Point defects in crystals that contain nitrogen: calculated maximum shift of a host atom, density of states near the Fermi level and outward shift of the neighbours

The values of maximum shift of a host atom, density of states near the Fermi level and outward shift of the neighbours below were calculated, not measured. They cover 10 point defects in crystals that contain nitrogen and were obtained with r2SCAN in VASP.

| crystal | crystal structure | defect | max. shift of a host atom (Å) | DOS within 0.4 eV of the Fermi level (states/eV per atom) | mean outward shift of neighbours (Å) |
|---|---|---|---|---|---|
| MoN | P6_3/mmc | Mo vacancy (site 1 of 2), cell of 31 atoms | 0.19 | 0.357 | 0.05 |
| ZrNbCN | R3m | Zr vacancy, cell of 27 atoms | 0.17 | 0.246 | 0.06 |
| Zr2TiN3 | I4/mmm | Zr vacancy, cell of 29 atoms | 0.17 | 0.284 | 0.10 |
| WMoN | I-4m2 | N vacancy (next to 2 Mo and 4 W), cell of 29 atoms | 0.17 | 0.544 | −0.10 |
| TaNbN2 | Cm | Nb vacancy (site 1 of 2), cell of 23 atoms | 0.15 | 0.188 | 0.13 |
| Hf8N5 | P-4m2 | Hf vacancy (site 2 of 4), cell of 25 atoms | 0.13 | 0.407 | 0.03 |
| Nb3MoN4 | P-6m2 | N vacancy (next to 3 Mo and 3 Nb), cell of 31 atoms | 0.09 | 0.332 | −0.03 |
| Zr4N3 | R3m | N vacancy (site 3 of 3), cell of 27 atoms | 0.07 | 0.477 | 0.04 |
| ZrN | rock salt | Zr vacancy, cell of 31 atoms | 0.07 | 0.313 | 0.07 |
| HfTi2N3 | P-3m1 | Hf-on-Ti antisite, cell of 24 atoms | 0.05 | 0.349 | 0.03 |

As a tendency, a higher density of states near the Fermi level goes with a smaller outward shift of the neighbours. The N vacancy in Zr4N3 and the N vacancy in Nb3MoN4 go against the tendency. The density of states near the Fermi level is higher for the N vacancy in Zr4N3, at 0.477 states/eV per atom against 0.332 states/eV per atom. Its outward shift of the neighbours is still larger, at 0.04 Å against −0.03 Å. The largest outward shift of the neighbours belongs to the Nb vacancy in TaNbN2. The smallest belongs to the N vacancy in WMoN.